Films with (11-20) faces: electron affinity, minimum direct gap and ionisation energy

For 11 films with (11-20) faces, the electron affinity, minimum direct gap and ionisation energy were calculated with PBEsol in SIESTA. The results are listed in the table below. The structures were not relaxed with the method used here but were obtained earlier with r2SCAN.

| crystal | crystal structure | film | electron affinity (eV) | minimum direct gap (eV) | ionisation energy (eV) |
|---|---|---|---|---|---|
| Ga4BSb2As3(11-20) | R3m | 8.0 Å | 4.1 | 0.9 | 4.737 |
| Al2SbP(11-20) | P3m1 | 14.3 Å | 3.9 | 1.0 | 4.590 |
| In3AsPN(11-20) | P3m1 | 4.0 Å | 3.7 | 1.7 | 5.284 |
| Cd4Te2SeS(11-20) | R3m | 4.4 Å | 3.5 | 2.2 | 5.686 |
| MgZnO2(11-20) | R3m | 8.1 Å | 3.3 | 2.2 | 5.369 |
| KAsF6(11-20) | R-3 | 3.7 Å | 3.3 | 5.8 | 9.058 |
| Si2Ge3Sn(11-20) | P3m1 | 6.1 Å, H-capped | 3.1 | 1.5 | 4.635 |
| Al2CO(11-20) | P-6m2 | 8.6 Å | 2.8 | 2.5 | 5.103 |
| NaSnP(11-20) | P6_3mc | 3.9 Å | 2.8 | 0.9 | 3.589 |
| NaS(11-20) | P6_3/mmc | 11.2 Å | 2.7 | 1.2 | 3.836 |
| SiC(11-20) | wurtzite | 9.2 Å, H-capped | 2.3 | 2.7 | 5.056 |

In most of the table, where the ionisation energy is higher, the minimum direct gap is larger as well. Compare Ga4BSb2As3(11-20) (ionisation energy 4.737 eV, minimum direct gap 0.9 eV) with NaS(11-20) (ionisation energy 3.836 eV, minimum direct gap 1.2 eV). The ionisation energy is higher for Ga4BSb2As3(11-20), but the minimum direct gap is smaller, contrary to the tendency. Likewise, Cd4Te2SeS(11-20) has a higher ionisation energy than SiC(11-20) (5.686 eV versus 5.056 eV), while the minimum direct gap of Cd4Te2SeS(11-20) is smaller (2.2 eV versus 2.7 eV).